In this experiment 7 crystals of space group P-62m were calculated with MACE-MPA-0 in MACE, and their density, formation energy and mean nearest-neighbour distance are set out below. Mean atomic masses were obtained from the formulae rather than computed.

| crystal | density (g/cm³) | formation energy (eV/atom) | mean atomic mass (u) | mean nearest-neighbour distance (Å) |
|---|---|---|---|---|
| Ta2CrN3 | 11.744 | -0.7649 | 75.99 | 2.0240 |
| Ni6Ge2P | 8.264 | -0.3997 | 58.71 | 2.3003 |
| HfReSi | 13.707 | -0.7830 | 130.93 | 2.5850 |
| FePtSb | 12.038 | 0.0970 | 124.23 | 2.6864 |
| Sc6FeSb2 | 4.764 | -0.5778 | 63.23 | 2.8431 |
| Y10Si3Ge3 | 4.961 | -0.7826 | 74.45 | 2.9489 |
| CaCdPb | 7.036 | -0.3854 | 119.90 | 3.1224 |

On the whole, the mean atomic mass is higher where the density is higher. An exception is Ni6Ge2P: its density is higher than that of Y10Si3Ge3 (8.264 g/cm³ against 4.961 g/cm³), yet its mean atomic mass is lower (58.71 u against 74.45 u). Because the atoms of Y10Si3Ge3 take up more room than those of Ni6Ge2P, at 24.92 Å³ compared with 11.80 Å³, Y10Si3Ge3 is the less dense of the two in spite of its heavier atoms.